Films that contain tin: calculated mean nearest-neighbour distance and surface energy

Using UPET at the PET-OMAD-S level, I obtained the mean nearest-neighbour distance and surface energy for 10 films that contain tin, as tabulated below.

\begin{tabular}{lrrrr}
\hline
crystal & crystal structure & film & mean nearest-neighbour distance (Å) & surface energy (J/m²) \\
\hline
SnP(100) & I4mm & 7.6 Å & 2.61 & 0.750 \\
ZnBeGeSnP4(100) & I-4 & 5.4 Å & 2.25 & 0.952 \\
PbSnS2(010) & Amm2 & 6.1 Å & 2.55 & 0.560 \\
SiSnC2(11-20) & P3m1 & 8.4 Å & 1.94 & 1.715 \\
Si2Ge4Sn3C(100) & Imm2 & 8.0 Å & 2.27 & 0.899 \\
Ge2SnPb(11-20) & P3m1 & 8.9 Å & 2.67 & 0.636 \\
CdSnP2(11-20) & R3m & 6.3 Å & 2.48 & 0.619 \\
SnO2(100) & P4\_2/mnm & 7.2 Å & 2.03 & 1.288 \\
Ge3Sn2Te4Se(010) & Cm & 4.2 Å & 2.74 & 0.258 \\
Sn2SeS(11-20) & R-3m & 4.1 Å & 2.65 & 0.213 \\
\hline
\end{tabular}

- Of all entries, SiSnC2(11-20) has the highest surface energy (1.715 J/m²) and Sn2SeS(11-20) the lowest (0.213 J/m²).
- I observe a tendency for the mean nearest-neighbour distance to decrease as the surface energy increases, with some exceptions.
- Compare SnP(100) and CdSnP2(11-20). The surface energy of SnP(100) is higher (0.750 J/m² against 0.619 J/m²), but its mean nearest-neighbour distance is larger (2.61 Å against 2.48 Å), contrary to the tendency.